The minimum direct gap and electron affinity of films with (100) faces

Collected here are the minimum direct gap and electron affinity of 9 films with (100) faces, as obtained from HSE06@PBE calculations in GPAW. Before these calculations, all structures were relaxed with PBE.

| crystal | crystal structure | film | minimum direct gap (eV) | electron affinity (eV) |
|---|---|---|---|---|
| Ta2O5(100) | Cmmm | 7.7 Å | 5.13 | 3.286 |
| Al2Ga3SbN6(100) | – | 10 Å, Sb at the surface | 3.39 | 2.561 |
| Zn3SO2(100) | Imm2 | 7.0 Å | 3.24 | 4.079 |
| In2Se3(100) | Imm2 | 4.2 Å | 2.66 | 3.809 |
| AlGaS3(100) | C2/m | 7.6 Å | 2.35 | 4.397 |
| NbGaO4(100) | Cmmm | 9.8 Å | 2.27 | 6.022 |
| Ga5AsP4(100) | Imm2 | 7.9 Å | 1.91 | 3.798 |
| Si2Ge3Sn(100) | Pmn2_1 | 8.2 Å, H-capped | 1.88 | 3.119 |
| SiGe4(100) | C2/m | 17.4 Å, H-capped | 1.42 | 3.587 |

Comparing minimum direct gap with electron affinity across the table reveals no clear pattern. NbGaO4(100) has the largest electron affinity in the table, 6.022 eV, and Al2Ga3SbN6(100) the smallest electron affinity, 2.561 eV.